Mean nearest-neighbour distance and band gap of single layers that contain sulfur

The table covers 11 single layers that contain sulfur. Each row gives mean nearest-neighbour distance and band gap as calculated with PBEsol, using SIESTA.

```
crystal      mean nearest-neighbour distance (Å)  band gap (eV)
TaMoS4                                    2.4221          0.000
Zr2W2TeSeS6                               2.4840          0.000
TiTeS                                     2.5295          0.000
TaWS4                                     2.4224          0.000
Nb4Se3S5                                  2.4970          0.000
Mo3Se5S                                   2.4505          0.580
HfSn2S6                                   2.5618          0.877
In2TeS                                    2.6409          1.421
Mo2Se3S                                   2.4691          1.575
WMo2TeSeS4                                2.4445          1.682
WMoSeS3                                   2.4216          1.829
```

TaWS4 and WMoSeS3 have nearly the same mean nearest-neighbour distance, 2.4224 Å and 2.4216 Å, but their band gap differs clearly: 0.000 eV against 1.829 eV. Between the mean nearest-neighbour distance and the band gap, this table shows no clear relation. Of the crystals in the table, 5 contain molybdenum. Their mean band gap is 1.133 eV, against 0.383 eV for the others.